**Crystals that contain nickel: densities of states near the Fermi level**

Computed with revPBE (SIESTA): densities of states near the Fermi level for 9 crystals that contain nickel. All structures had been relaxed with PBEsol before these runs. Only the mean atomic mass is not a calculated value. It follows from the formula.

| crystal | DOS within 0.2 eV of the Fermi level (states/eV per atom) | mean atomic mass (u) |
|---|---|---|
| Ti2NiMo3 (P3m1) | 1.161 | 73.7 |
| MnNiRhSn (F-43m) | 0.734 | 83.8 |
| Ni2B (I4/mcm) | 0.613 | 42.7 |
| TiNi4W (C2/m) | 0.607 | 77.7 |
| SrZrNi4P4 (C2/m) | 0.329 | 53.8 |
| Ni2SiGe (Pmc2_1) | 0.282 | 54.5 |
| NiPtSiGe (Pmn2_1) | 0.265 | 88.6 |
| NiSi (Pnma) | 0.260 | 43.4 |
| NiPtSi2 (Pmn2_1) | 0.253 | 77.5 |

Ti2NiMo3 tops the table in density of states near the Fermi level with 1.161 states/eV per atom, while NiPtSi2 sits at the bottom with 0.253 states/eV per atom. The mean atomic mass says little about the density of states near the Fermi level here. Split the table: the 4 crystals that contain silicon average 0.265 states/eV per atom in density of states near the Fermi level, the others 0.689 states/eV per atom.

Not all of these crystals are known to be makeable, and some exist only as calculations. These results don't settle that.